Calculated values of transverse speed of sound and elastic constant C13 are reported here for 13 crystals that contain copper. They were obtained with LAMMPS at the EAM level.

| crystal | structure | transverse speed of sound (km/s) | C13 (GPa) |
|---|---|---|---|
| CoCu2 | CdI2 type | 2.506 | 72.2 |
| Co5CuAg2 | P3m1 | 2.192 | 97.6 |
| Al2CuAg | R3m | 2.431 | 78.5 |
| Al3CuPt | P3m1 | 1.325 | 60.0 |
| TiAlCu | P3m1 | 2.600 | 52.3 |
| CoNiCuPt | P4mm | 2.082 | 149.7 |
| Co2NiCu | R3m | 2.763 | 88.6 |
| Co10NiCu | P3m1 | 2.748 | 110.2 |
| Fe2NiCu | P3m1 | 2.181 | 63.5 |
| Fe2Co3Cu3 | P-4m2 | 2.407 | 115.7 |
| CoCu2Ag | P3m1 | 1.909 | 92.3 |
| CoCu3Pt2 | P3m1 | 1.792 | 100.1 |
| CoCu2Ag | P-6m2 | 1.836 | 84.8 |

Co2NiCu shows the highest transverse speed of sound of all entries, 2.763 km/s. At the other end of the range lies Al3CuPt, with 1.325 km/s. We find no consistent trend linking the transverse speed of sound to the elastic constant C13 among the entries listed.